The table below lists the maximum shift of a host atom and density of states near the Fermi level of 19 nitrogen interstitials, all calculated with PBEsol in Quantum ESPRESSO 7.5.

| crystal | crystal structure | defect | max. shift of a host atom (Å) | DOS within 0.4 eV of the Fermi level (states/eV per atom) |
|---|---|---|---|---|
| Ag | fcc | N interstitial, cell of 28 atoms | 0.126 | 0.27 |
| Nb | bcc | N interstitial, cell of 33 atoms | 0.395 | 1.12 |
| BaRh2As2 | I4/mmm | N interstitial, cell of 26 atoms | 0.234 | 0.52 |
| CoSi2 | fluorite | N interstitial, cell of 25 atoms | 0.341 | 0.30 |
| Nb2CS | P6_3/mmc | N interstitial, cell of 33 atoms | 0.144 | 0.45 |
| MoN | P6_3mc | N interstitial, cell of 33 atoms | 0.335 | 0.42 |
| Cu3Au5 | I4/mmm | N interstitial, cell of 33 atoms | 0.343 | 0.31 |
| Al5Ni2 | P6_3/mmc | N interstitial, cell of 29 atoms | 0.092 | 0.34 |
| ScN | rock salt | N interstitial, cell of 33 atoms | 0.598 | 0.16 |
| ZrC | rock salt | N interstitial, cell of 33 atoms | 0.580 | 0.24 |
| IrSi2 | fluorite | N interstitial, cell of 49 atoms | 0.614 | 0.35 |
| V2H | I4_1/amd | N interstitial, cell of 25 atoms | 2.421 | 0.54 |
| Zr2SeC | R-3m | N interstitial, cell of 29 atoms | 0.610 | 0.31 |
| Ru | fcc | N interstitial, cell of 28 atoms | 0.102 | 0.95 |
| BaSi | Cmcm | N interstitial, cell of 29 atoms | 0.365 | 0.43 |
| Cu | hcp | N interstitial, cell of 37 atoms | 0.120 | 0.29 |
| Mg | fcc | N interstitial, cell of 28 atoms | 0.071 | 0.46 |
| Au | fcc | N interstitial, cell of 28 atoms | 0.143 | 0.32 |
| Ti2N | P4_2/mnm | N interstitial, cell of 25 atoms | 0.075 | 0.46 |

It is worth checking whether density of states near the Fermi level and maximum shift of a host atom are related. For these crystals, no clear link can be seen.